The table below lists the ionisation energy, minimum direct gap, electron affinity and surface energy of 12 films with (110) faces that contain oxygen, calculated with PBEsol in Quantum ESPRESSO 7.5.

```json
[
  {"crystal": "Zn2SO(110)", "crystal structure": "P4/mmm", "film": "9.5 Å", "ionisation energy (eV)": 5.5, "minimum direct gap (eV)": 1.4, "electron affinity (eV)": 4.9, "surface energy (J/m²)": -0.1},
  {"crystal": "TaBO4(110)", "crystal structure": "I4_1/amd", "film": "8.8 Å", "ionisation energy (eV)": 8.0, "minimum direct gap (eV)": 3.4, "electron affinity (eV)": 4.6, "surface energy (J/m²)": 1.7},
  {"crystal": "YVO4(110)", "crystal structure": "I4_1/amd", "film": "5.0 Å", "ionisation energy (eV)": 7.6, "minimum direct gap (eV)": 3.1, "electron affinity (eV)": 4.4, "surface energy (J/m²)": 0.8},
  {"crystal": "SiGeO4(110)", "crystal structure": "C222_1", "film": "5.0 Å", "ionisation energy (eV)": 8.5, "minimum direct gap (eV)": 4.4, "electron affinity (eV)": 4.1, "surface energy (J/m²)": 0.6},
  {"crystal": "TaNO(110)", "crystal structure": "P2_1/c", "film": "3.5 Å", "ionisation energy (eV)": 5.7, "minimum direct gap (eV)": 1.8, "electron affinity (eV)": 4.0, "surface energy (J/m²)": 1.5},
  {"crystal": "ScTaO4(110)", "crystal structure": "I4_1md", "film": "9.5 Å", "ionisation energy (eV)": 7.8, "minimum direct gap (eV)": 3.7, "electron affinity (eV)": 4.0, "surface energy (J/m²)": 1.1},
  {"crystal": "Ba2LiReO6(110)", "crystal structure": "Fm-3m", "film": "5.7 Å", "ionisation energy (eV)": 5.4, "minimum direct gap (eV)": 2.5, "electron affinity (eV)": 3.2, "surface energy (J/m²)": 0.6},
  {"crystal": "Ba2YTaO6(110)", "crystal structure": "Fm-3m", "film": "11.9 Å", "ionisation energy (eV)": 5.3, "minimum direct gap (eV)": 2.5, "electron affinity (eV)": 2.7, "surface energy (J/m²)": 1.4},
  {"crystal": "Mg4ZnO5(110)", "crystal structure": "I4/mmm", "film": "4.2 Å", "ionisation energy (eV)": 4.9, "minimum direct gap (eV)": 2.9, "electron affinity (eV)": 2.4, "surface energy (J/m²)": 0.9},
  {"crystal": "Ba2CaMoO6(110)", "crystal structure": "Fm-3m", "film": "5.9 Å", "ionisation energy (eV)": 4.8, "minimum direct gap (eV)": 2.7, "electron affinity (eV)": 2.2, "surface energy (J/m²)": 0.9},
  {"crystal": "SrO(110)", "crystal structure": "rock salt", "film": "5.4 Å", "ionisation energy (eV)": 2.9, "minimum direct gap (eV)": 1.1, "electron affinity (eV)": 1.8, "surface energy (J/m²)": 1.4},
  {"crystal": "BaO(110)", "crystal structure": "rock salt", "film": "11.7 Å", "ionisation energy (eV)": 2.7, "minimum direct gap (eV)": 1.9, "electron affinity (eV)": 1.1, "surface energy (J/m²)": 0.7}
]
```

The minimum direct gap ranges from 1.1 eV for SrO(110) to 4.4 eV for SiGeO4(110). A crystal with a higher ionisation energy usually also has a larger minimum direct gap, with some exceptions. The comparison of Zn2SO(110) with Ba2CaMoO6(110) departs from the trend: the ionisation energy is 5.5 eV for Zn2SO(110) and 4.8 eV for Ba2CaMoO6(110), but the minimum direct gap is 1.4 eV and 2.7 eV, so Zn2SO(110) has the smaller value.